Longitudinal speed of sound, mean nearest-neighbour distance and Young's modulus of crystals of space group C2/m that contain antimony

The values in the table were obtained from PET-OMAD-S calculations in UPET and cover the longitudinal speed of sound, mean nearest-neighbour distance and Young's modulus of 11 crystals of space group C2/m that contain antimony.

| crystal | longitudinal speed of sound (km/s) | mean nearest-neighbour distance (Å) | Young's modulus (GPa) |
|---|---|---|---|
| NaTlSb2S4 | 3.485 | 2.6931 | 48.6 |
| Sb4Te3Se3 | 2.931 | 2.8761 | 42.2 |
| Ag2SbPS4 | 4.618 | 2.5793 | 75.5 |
| BaMg2SbAs | 4.211 | 2.8725 | 67.4 |
| Ta5Sb2As2 | 4.110 | 2.6757 | 174.8 |
| GaAlSb2 | 3.789 | 2.7968 | 63.7 |
| SrCaMg4Sb4 | 4.259 | 2.9253 | 63.7 |
| BaSrMg4Sb4 | 3.984 | 2.9717 | 59.7 |
| InPt4Sb | 3.662 | 2.6633 | 90.6 |
| NaTlSb2Te4 | 2.914 | 3.0922 | 43.5 |
| Sr3Zn6Sb2As4 | 3.986 | 2.6545 | 69.9 |

A higher Young's modulus tended to go with a smaller mean nearest-neighbour distance in this set. SrCaMg4Sb4 did not follow this tendency. Its Young's modulus was higher than that of NaTlSb2S4 (63.7 GPa against 48.6 GPa), yet its mean nearest-neighbour distance was larger, at 2.9253 Å against 2.6931 Å. Ta5Sb2As2 gave the highest Young's modulus of all the crystals listed (174.8 GPa), and Sb4Te3Se3 gave the lowest Young's modulus (42.2 GPa).